**Crystals that contain sulfur: calculated band gap and volume per atom**

This table holds calculated values, not measured ones: the band gap and volume per atom of 8 crystals that contain sulfur, obtained with PBE+D3(BJ) in the unnamed plane-wave code. Unlike the other columns, the mean atomic mass follows from the formula alone. I expect the band gaps from PBE+D3(BJ) to be smaller than measured ones, as they usually are.

```
crystal            band gap (eV)  volume per atom (Å³)  mean atomic mass (u)
BeS (zinc blende)           3.06                  14.0                    21
ZnS (P3_221)                1.60                  17.5                    49
Ga4Se3S (Pmn2_1)            1.04                  23.8                    68
FeS2 (Pnnm)                 0.98                  13.2                    40
PbS (P4/nmm)                0.92                  27.1                   120
MoS2 (P1)                   0.77                  17.2                    53
CaS2 (R-3m)                 0.00                  22.9                    35
MnS (zinc blende)           0.00                  14.9                    43
```

Of all the crystals here, PbS has the largest volume per atom (27.1 Å³), while FeS2 has the smallest (13.2 Å³). A higher mean atomic mass usually goes with a larger volume per atom here. MoS2 and CaS2 go against this: with 53 u against 35 u, MoS2 has the higher mean atomic mass, while its volume per atom (17.2 Å³) is smaller than that of CaS2 (22.9 Å³).